Computed values for films that contain oxygen: electron affinity, ionisation energy and band gap

The table below lists the electron affinity, ionisation energy and band gap of 13 films that contain oxygen, all calculated with LDA in VASP. All structures had first been relaxed using PBEsol, and these calculations start from the relaxed geometries.

```json
[
  {"crystal": "SrO(110)", "crystal structure": "rock salt", "film": "3.6 Å", "electron affinity (eV)": 1.6, "ionisation energy (eV)": 3.5, "band gap (eV)": 1.93},
  {"crystal": "Bi2SeO2(101)", "crystal structure": "I4/mmm", "film": "11.1 Å", "electron affinity (eV)": 3.6, "ionisation energy (eV)": 4.8, "band gap (eV)": 1.27},
  {"crystal": "AlInCu2O4(11-20)", "crystal structure": "P-3m1", "film": "7.7 Å", "electron affinity (eV)": 4.5, "ionisation energy (eV)": 4.9, "band gap (eV)": 0.41},
  {"crystal": "ScAuO2(10-10)", "crystal structure": "P6_3/mmc", "film": "13.9 Å", "electron affinity (eV)": 3.6, "ionisation energy (eV)": 5.5, "band gap (eV)": 1.87},
  {"crystal": "Ag2O(111)", "crystal structure": "Pn-3m", "film": "8.2 Å", "electron affinity (eV)": 4.9, "ionisation energy (eV)": 5.5, "band gap (eV)": 0.56},
  {"crystal": "TaAlO4(001)", "crystal structure": "–", "film": "10 Å, O at the surface", "electron affinity (eV)": 4.2, "ionisation energy (eV)": 7.1, "band gap (eV)": 2.90},
  {"crystal": "TaInO4(001)", "crystal structure": "P2/c", "film": "5.2 Å", "electron affinity (eV)": 4.5, "ionisation energy (eV)": 7.3, "band gap (eV)": 2.70},
  {"crystal": "TiO2(101)", "crystal structure": "P4_2/mnm", "film": "5.0 Å", "electron affinity (eV)": 4.9, "ionisation energy (eV)": 7.3, "band gap (eV)": 2.42},
  {"crystal": "Al2O3(0001)", "crystal structure": "P3_121", "film": "11.0 Å", "electron affinity (eV)": 3.9, "ionisation energy (eV)": 7.3, "band gap (eV)": 3.45},
  {"crystal": "GeSnO4(010)", "crystal structure": "Cmmm", "film": "9.8 Å", "electron affinity (eV)": 6.6, "ionisation energy (eV)": 7.5, "band gap (eV)": 0.92},
  {"crystal": "HfSnO4(100)", "crystal structure": "Cmmm", "film": "10.2 Å", "electron affinity (eV)": 6.5, "ionisation energy (eV)": 7.6, "band gap (eV)": 1.09},
  {"crystal": "HfSiO4(010)", "crystal structure": "Cmmm", "film": "6.5 Å", "electron affinity (eV)": 5.7, "ionisation energy (eV)": 7.6, "band gap (eV)": 1.94},
  {"crystal": "SnO2(100)", "crystal structure": "rutile", "film": "4.8 Å", "electron affinity (eV)": 6.5, "ionisation energy (eV)": 8.3, "band gap (eV)": 1.79}
]
```

In this set, GeSnO4(010) stands at the top in electron affinity, with 6.6 eV, and SrO(110) at the bottom, with 1.6 eV. Crystals with a larger electron affinity tend to have a higher ionisation energy as well, although the relation is not strict. Not every pair follows this rule. With 4.9 eV against 3.9 eV, Ag2O(111) has a larger electron affinity than Al2O3(0001), but its ionisation energy is lower: 5.5 eV compared with 7.3 eV. The mean electron affinity is 6.5 eV among the 3 crystals that contain tin and 4.1 eV among those that do not.